# Gap between filled and empty levels, outward shift of the neighbours and defect formation energy for a set of point defects in crystals that contain platinum

VASP calculations with PBE+D3(BJ) gave the gap between filled and empty levels, outward shift of the neighbours and defect formation energy of the 7 point defects in crystals that contain platinum in the table.

```
crystal,crystal structure,defect,gap between filled and empty levels (eV),mean outward shift of neighbours (Å),defect formation energy (eV)
PtSnS4,P2/m,"Pt-on-Sn antisite, cell of 24 atoms",0.763,-0.169,0.30
PtSn2S6,P-3m1,"S-on-Sn antisite, cell of 36 atoms",0.610,-0.095,2.73
HfPtSe3S,Pm,"S-on-Pt antisite, cell of 24 atoms",0.179,0.016,2.02
PtSnSe2S2,P3m1,"Se-on-Sn antisite, cell of 24 atoms",0.151,-0.020,2.11
HfPtSnSe6,P3m1,"Hf-on-Pt antisite, cell of 36 atoms",0.000,0.150,-1.89
HfPtSe2S2,Pm,"Hf vacancy, cell of 23 atoms",0.000,-0.059,7.12
HfPtS4,P2/m,"Pt vacancy, +1.6% biaxial strain in the (100) plane, cell of 23 atoms",0.000,0.115,4.14
```

Crystals with a larger outward shift of the neighbours tend to have a smaller gap between filled and empty levels. Not every pair fits. Although the outward shift of the neighbours of the S-on-Pt antisite in HfPtSe3S is larger than that of the Hf vacancy in HfPtSe2S2 (0.016 Å, -0.059 Å), its gap between filled and empty levels, 0.179 eV, is larger than the 0.000 eV of the Hf vacancy in HfPtSe2S2. The outward shift of the neighbours ranges from -0.169 Å for the Pt-on-Sn antisite in PtSnS4 to 0.150 Å for the Hf-on-Pt antisite in HfPtSnSe6. All defects are neutral. Defect energies refer to exchange of atoms with the pure elements.